We calculated the volume per atom and density of 7 crystals of space group P4/nmm that contain oxygen with r2SCAN, using the unnamed code, and the results are listed below. The mean atomic mass does not come out of the calculations but follows from the chemical formula.

```
crystal,mean atomic mass (u),volume per atom (Å³),density (g/cm³)
PbO,112,21.13,8.8
BiClO,87,19.15,7.5
LaRuAsO,83,18.22,7.5
TlO2,79,11.70,11.2
SnO,67,17.88,6.3
LaBeAsO,60,17.48,5.7
CaO,28,13.88,3.4
```

Among these crystals, PbO has the largest volume per atom (21.13 Å³) and TlO2 the smallest (11.70 Å³). If you compare pairs of crystals, the one with the larger volume per atom mostly also has the higher mean atomic mass. Not every pair follows this. For LaBeAsO the volume per atom is 17.48 Å³ and the mean atomic mass is 60 u. For TlO2 they are 11.70 Å³ and 79 u. So the larger volume per atom here comes with the lower mean atomic mass.